Below are 8 crystals that contain chlorine. We calculated their band gaps with r2SCAN0, using the unnamed plane-wave code. The structures used here come from an earlier relaxation with rVV10, which is another method. The mean atomic mass is not a calculated result. It follows from the formula.

| crystal | mean atomic mass (u) | band gap (eV) |
|---|---|---|
| MgCl2 (CdI2 type) | 31.7 | 7.963 |
| SnCl2 (CdI2 type) | 63.2 | 3.729 |
| MgMnBr2Cl2 (C2/m) | 51.7 | 5.636 |
| MnNiBr2Cl2 (C2/m) | 57.4 | 4.469 |
| MnZnBr2Cl2 (C2/m) | 58.5 | 4.993 |
| VCl2 (C2/m) | 40.6 | 5.753 |
| CoCl2 (C2/m) | 43.3 | 5.548 |
| MnCoBr2Cl2 (C2/m) | 57.4 | 4.455 |

The band gap spans from 3.729 eV for SnCl2 to 7.963 eV for MgCl2. As a rule, a higher mean atomic mass comes with a smaller band gap. There may be exceptions. Not all crystals follow it. MnZnBr2Cl2 has a higher mean atomic mass than MnCoBr2Cl2, 58.5 u versus 57.4 u. Its band gap, however, is larger: 4.993 eV versus 4.455 eV.